For 16 crystals that contain gold I calculated the density of states near the Fermi level and formation energy with PBEsol, using VASP. The results are in the table below.

| crystal | structure | DOS within 0.2 eV of the Fermi level (states/eV per atom) | formation energy (eV/atom) |
|---|---|---|---|
| In2NiAuPd2 | P3m1 | 0.435 | −0.3437 |
| Cu2AuSb | F-43m | 0.477 | 0.1994 |
| V6FeAu | Pm-3 | 1.001 | −0.1358 |
| NiAgAu2Sn4 | P2/m | 0.366 | −0.1822 |
| Cu2AuAsS4 | P-42m | 0.399 | −0.1034 |
| AuRh3 | Cmmm | 1.646 | 0.1795 |
| Au8S | F-43m | 0.160 | 0.3280 |
| In2Au | antifluorite | 0.347 | −0.2507 |
| YScGaAu | F-43m | 0.783 | −0.7106 |
| BeAu | R-3m | 0.319 | 0.0340 |
| CuAu2Pt3 | C2/m | 0.536 | −0.0413 |
| AuPd2Ge | Heusler | 0.568 | −0.2446 |
| InAu2HgSn | P-6m2 | 0.378 | −0.1435 |
| In2NiAu | P3m1 | 0.501 | 0.0917 |
| Au2SnTe3 | Imm2 | 0.249 | −0.0430 |
| CoAuSi2As2 | R3m | 0.587 | −0.0205 |

I looked for a link between density of states near the Fermi level and formation energy here and did not find a clear one. Of all entries, AuRh3 has the highest density of states near the Fermi level, at 1.646 states/eV per atom, and Au8S has the lowest, at 0.160 states/eV per atom.